For 8 point defects in crystals that contain oxygen, the change in volume per atom and maximum gap near the Fermi level were calculated with PBEsol in the unnamed code. The results are listed in the table below.

| crystal | crystal structure | defect | change in volume (%) | max. gap near the Fermi level (eV) |
|---|---|---|---|---|
| MgSiO3 | Cmcm | Bi-doped, cell of 30 atoms | 24.88 | 2.609 |
| CaZnO2 | P-4m2 | Sn-doped, cell of 32 atoms | 4.81 | 0.507 |
| Ba2ZrTiO6 | P4mm | As-doped, cell of 40 atoms | 3.46 | 0.913 |
| LiH3C3N3ClO3 | R3m | Se-doped, cell of 56 atoms | 2.19 | 2.983 |
| BaZn2O3 | Immm | 5.56% In | 1.77 | 1.362 |
| Bi2SiO5 | Cmc2_1 | H-doped, cell of 32 atoms | 1.34 | 2.591 |
| CaTiO3 | Pnma | 12.5% Ta | 1.33 | 2.605 |
| MgZnCdO3 | Cm | Li-doped, cell of 36 atoms | -0.56 | 1.085 |

The change in volume per atom ranges from -0.56 % for Li-doped MgZnCdO3 to 24.88 % for Bi-doped MgSiO3. Sorted by change in volume per atom, the crystals show no systematic order in maximum gap near the Fermi level.